The table lists 18 films that contain potassium. For each one it gives the ionisation energy, band gap and surface energy. All values were calculated with PBEsol in GPAW.

```
crystal          crystal structure    film  ionisation energy (eV)  band gap (eV)  surface energy (J/m²)
KBrO4(001)                  I4_1/a   9.8 Å                     7.6          3.180                   0.11
K2GeF6(10-10)                P-3m1   4.9 Å                     7.1          5.891                   0.22
K5Br2Cl3(100)                 Immm   9.0 Å                     5.8          4.203                   0.26
K2BrCl(11-20)                 R-3m   9.0 Å                     5.7          4.114                   0.25
KNaF2(11-20)                  R-3m   5.2 Å                     5.7          4.585                   0.46
KTlBr2(11-20)                P-3m1   4.5 Å                     5.6          3.435                   0.15
KHS(010)                    P2_1/m   4.9 Å                     5.0          3.192                   0.22
K2S3(100)                   Cmc2_1  14.3 Å                     4.7          1.308                   0.27
KSbO2(001)                    C2/c   6.9 Å                     4.5          1.880                   0.34
Cs2RbKS6(010)                   Cm   7.6 Å                     4.4          1.637                   0.23
KBiS2(11-20)                  R-3m  10.2 Å                     4.4          1.165                   0.50
KSnAs(10-10)                P6_3mc   3.6 Å                     4.3          0.617                   0.44
K2HgO2(110)                 I4/mmm   8.3 Å                     4.2          2.276                   0.19
KSr2AsI2(11-20)              P-6m2   9.0 Å                     3.2          0.761                   0.40
K3AuGe4(100)                  Pmmn  13.1 Å                     3.1          0.564                   0.33
KMgAs(11-20)                P6_3mc   8.9 Å                     2.7          0.651                   0.34
K4NiPtH4(110)               P4/mmm   8.5 Å                     2.4          0.211                   0.24
K3Sb(0001)                P6_3/mmc  16.0 Å                     2.4          0.506                   0.20
```

On average, the ionisation energy is 6.2 eV for the 4 crystals that contain bromine, and 4.2 eV for the others. There is a clear trend. A higher ionisation energy tends to come with a larger band gap. A few crystals may break it. The tendency does not hold for KBrO4(001) and KNaF2(11-20). With 7.6 eV against 5.7 eV, KBrO4(001) has the higher ionisation energy, but with 3.180 eV against 4.585 eV, its band gap is smaller. K2S3(100) breaks the pattern too when set beside K2HgO2(110). It has the higher ionisation energy of the two, 4.7 eV against 4.2 eV. Its band gap of 1.308 eV is still smaller than the 2.276 eV found for K2HgO2(110).